### Calculated formation energies for crystals of three elements

GPAW 26.7.0 calculations with PBEsol gave the formation energies of the 11 crystals of three elements set out in the table. Mean atomic masses are worked out from the formulae alone and are not part of the computed results.

| crystal | structure | mean atomic mass (u) | formation energy (eV/atom) |
|---|---|---|---|
| ZrHf3Si8 | C222 | 70.9 | -0.626 |
| NaSbN2 | R-3m | 43.2 | 0.019 |
| CuPd2Sn | Pmm2 | 98.8 | -0.377 |
| WSiS5 | I4mm | 53.2 | 0.120 |
| MgZn3S4 | Pmn2_1 | 43.6 | -0.970 |
| Zn2Cd3Pt3 | Pmm2 | 131.7 | -0.218 |
| TiInO3 | R3c | 42.1 | -2.211 |
| TiHgO3 | R-3c | 59.3 | -1.950 |
| Fe6CoNi | Amm2 | 56.6 | 0.017 |
| Si10GeC | Cm | 30.5 | 0.161 |
| Pt3TeSe5 | P31m | 123.1 | -0.399 |

The formation energy is highest for Si10GeC (0.161 eV/atom) and lowest for TiInO3 (-2.211 eV/atom). No obvious pattern links the mean atomic mass of these crystals to their formation energy.